**Calculated maximum atomic spin moment, distance to the site's neighbours and change in volume per atom of ruthenium-doped crystals**

The table below lists the maximum atomic spin moment, distance to the site's neighbours and change in volume per atom of 10 ruthenium-doped crystals, all calculated with r2SCAN+rVV10 in the unnamed code.

```
crystal	crystal structure	defect	max. spin moment of an atom (μB)	mean distance to neighbours (Å)	change in volume (%)
HfS2	CdI2 type	Ru-doped, cell of 27 atoms	1.31	2.44	-2.304
SnS2	CdI2 type	Ru-doped, cell of 27 atoms	1.20	2.40	-2.151
InSe	P6_3/mmc	Ru-doped, cell of 32 atoms	0.67	2.45	-1.524
HfSiO4	I4_1/amd	Ru-doped, cell of 48 atoms	2.61	2.21	-0.470
LaNbO4	I4_1/a	Ru-doped, cell of 48 atoms	0.52	1.83	-0.009
ZnS	P6_3mc	Ru-doped, cell of 32 atoms	1.30	2.34	0.060
CuInS2	I-42d	Ru-doped, cell of 40 atoms	1.87	2.38	0.760
GaCuSe2	I-42d	Ru-doped, cell of 40 atoms	1.94	2.48	0.804
FeNi3	Cu3Au type	Ru-doped, cell of 32 atoms	3.23	2.51	1.012
LiLa2FeO6	R-3	Ru-doped, cell of 40 atoms	2.46	1.93	2.009
```

No clear trend links the distance to the site's neighbours to the maximum atomic spin moment in this set of results. Averaged over the 3 crystals that contain oxygen, the distance to the site's neighbours is 1.99 Å, compared with 2.43 Å for the rest.